This table gives calculated mean nearest-neighbour distance and formation energy for 13 crystals of four elements. The method is PET-MAD-S 1.6+D3(BJ), and the calculations were done in UPET. The mean atomic mass is given for reference. It is derived from the formula, not computed.

```
crystal,structure,mean nearest-neighbour distance (Å),mean atomic mass (u),formation energy (eV/atom)
CsGeBr2Cl,Cm,2.75,80,-1.4787
BaSr7Zn4S12,Pm,2.56,58,-2.0539
CdHgPCl,R3m,2.53,95,-0.3835
Ga3SbAsP,Imm2,2.45,73,-0.3471
Zn4Te2SeS,Amm2,2.45,78,-0.7138
Ga8Te2Se3S3,P3m1,2.44,72,-0.6383
MgZnSeS,P3m1,2.42,50,-1.2496
Zn3Cd2SeS4,R3m,2.38,63,-0.9100
Ga6SbAsP4,Pm,2.37,62,-0.4160
LuScInN3,Imm2,2.28,63,-1.4988
YSc2InN4,C2/m,2.27,44,-1.6487
AlGa3TlN5,R3m,1.94,51,-0.5175
Si4GePbN8,F-43m,1.89,36,-0.6041
```

There is a broad trend in the table. A larger mean nearest-neighbour distance tends to go with a higher mean atomic mass, though not in every case. BaSr7Zn4S12 and Ga8Te2Se3S3 go against this. Although BaSr7Zn4S12 has the larger mean nearest-neighbour distance of the two (2.56 Å and 2.44 Å), its mean atomic mass of 58 u is lower than the 72 u of Ga8Te2Se3S3.

Likewise, MgZnSeS has a larger mean nearest-neighbour distance than LuScInN3 (2.42 Å against 2.28 Å), while its mean atomic mass is lower (50 u against 63 u). The mean nearest-neighbour distance alone does not settle the mean atomic mass. BaSr7Zn4S12 and CdHgPCl are close in mean nearest-neighbour distance (2.56 Å, 2.53 Å) yet differ clearly in mean atomic mass (58 u, 95 u).

Calculations of this kind do not show whether all of these crystals can be made. Some of them exist only on paper.